## Crystals of space group Fm-3m that contain silver, transverse speed of sound, Poisson's ratio and bulk modulus from calculation

For 9 crystals of space group Fm-3m that contain silver, transverse speed of sound, Poisson's ratio and bulk modulus were computed at the PET-OMAD-S level using UPET 0.3.1 and are summarized in the table. Unlike the other columns, the mean atomic mass follows from the chemical formula rather than from calculation.

```
crystal,transverse speed of sound (km/s),Poisson's ratio,mean atomic mass (u),bulk modulus (GPa)
AgW2O6,3.542,0.307,64,235.3
Cs2InAgCl6,1.709,0.331,70,31.8
K2InAgBr6,1.528,0.347,78,28.0
Rb2InAgBr6,1.518,0.331,87,27.3
Cs2AgAsBr6,1.440,0.333,93,26.9
LiAg7,1.940,0.339,95,101.0
Nb3Ag,1.952,0.401,97,167.4
Cs2InAgBr6,1.437,0.331,97,26.8
Cs2AgBiBr6,1.357,0.337,106,25.3
```

No crystal changes rank between the transverse speed of sound ordering and the bulk modulus ordering. The transverse speed of sound averages 1.456 km/s over the 5 entries that contain bromine and 2.286 km/s over all other entries. The homologous series K2InAgBr6 1.528 km/s, Rb2InAgBr6 1.518 km/s, Cs2InAgBr6 1.437 km/s shows a monotonic decrease of transverse speed of sound.